The table below lists the effective electron mass and density of 14 crystals of space group C2/m. All values were calculated with r2SCAN in VASP.

| crystal | electron mass (mₑ) | density (g/cm³) |
|---|---|---|
| MgVO2 | 1.20 | 4.66 |
| RbAu3S2 | 0.37 | 7.29 |
| HfTiGe2O8 | 0.55 | 6.65 |
| Sc2AlAg3O6 | 0.56 | 5.78 |
| Rb6Br5Cl | 0.34 | 3.81 |
| Ba2Cu3AgO4 | 0.40 | 6.22 |
| Sn2SO5 | 0.66 | 4.95 |
| AgPS3 | 1.42 | 3.53 |
| Al2AgAuO4 | 0.65 | 7.93 |
| Zn2As2O7 | 0.31 | 4.96 |
| Cd2GeSn2O8 | 0.22 | 6.17 |
| HgN2 | 0.19 | 5.08 |
| Ag2CO3 | 0.51 | 5.98 |
| La4SiO8 | 0.63 | 5.56 |

In this table, there is no clear relation between the effective electron mass and the density. Among these crystals, the density is highest for Al2AgAuO4 (7.93 g/cm³) and lowest for AgPS3 (3.53 g/cm³). Although the effective electron mass of Sn2SO5 (0.66 mₑ) is almost equal to that of Al2AgAuO4 (0.65 mₑ), the density differs clearly: 4.95 g/cm³ against 7.93 g/cm³.